We look at the densities of states near the Fermi level of 13 crystals that contain tellurium. The numbers are calculated, not measured. The method is optB88-vdW, and the program is SIESTA. The crystal structures were relaxed beforehand with PBE+D3(BJ). The mean atomic mass follows from the formula, not from the calculations.

```
crystal      structure  mean atomic mass (u)  DOS within 0.2 eV of the Fermi level (states/eV per atom)
HfTaVTe6          P3m1                130.66                                                      0.613
HfTeSe            P3m1                128.35                                                      0.193
NbWTe2Se2         P3m1                114.98                                                      0.564
Mg2BiTe2      P6_3/mmc                102.56                                                      0.826
Hf2TeS3           P3m1                 96.79                                                      0.377
GaInTeSe2          R3m                 94.02                                                      0.246
FeTe            P4/nmm                 91.72                                                      0.685
GaAsTeSe2          R3m                 86.04                                                      0.147
Sc2Te2Se          R-3m                 84.82                                                      0.088
Ni2TeSe            R3m                 80.99                                                      0.717
Ga2Cu2TeSe3        R3m                 78.88                                                      0.463
Na2Ga2TeSe3        R3m                 68.74                                                      0.911
Li2Ga2TeSe3        R3m                 64.73                                                      0.513
```

Compare the mean atomic mass with the density of states near the Fermi level. No clear pattern connects the two in this table. The range of the density of states near the Fermi level runs from 0.088 states/eV per atom for Sc2Te2Se to 0.911 states/eV per atom for Na2Ga2TeSe3. Compare HfTaVTe6 with HfTeSe. The mean atomic mass is almost equal, 130.66 u against 128.35 u. The density of states near the Fermi level, however, is 0.613 states/eV per atom against 0.193 states/eV per atom.